# Effective electron mass, effective hole mass and minimum direct gap across a set of crystals of three elements

The table below lists the effective electron mass, effective hole mass and minimum direct gap of 6 crystals of three elements. All values were calculated with PBE+D3(BJ) in ABINIT 10.8.3. The atomic positions and cell shapes come from an earlier relaxation with PBEsol.

```
crystal	structure	electron mass (mₑ)	hole mass (mₑ)	minimum direct gap (eV)
SiGeO4	P6_3	0.55	2.2	4.471
LaIO	P4/nmm	0.78	0.7	3.271
SnSiO4	P6_3	0.59	3.0	3.136
MgCd2Te3	I-4m2	0.11	0.2	1.265
MgCd2Se3	I-4m2	0.11	0.3	1.194
Cd4TeS3	P-43m	0.10	0.2	0.738
```

- As a rule, crystals with a larger effective electron mass also have a larger minimum direct gap, though the rule does not hold in every case.
- One exception is given by LaIO and SiGeO4, with values of effective electron mass of 0.78 mₑ and 0.55 mₑ and values of minimum direct gap of 3.271 eV and 4.471 eV. Here the crystal with the larger effective electron mass, LaIO, has the smaller minimum direct gap.
- It helps to compare groups. Among the 3 crystals that contain cadmium, the effective electron mass averages 0.11 mₑ, whereas the remaining crystals average 0.64 mₑ.
- The crystal with the largest effective electron mass is LaIO (0.78 mₑ), and the one with the smallest effective electron mass is Cd4TeS3 (0.10 mₑ).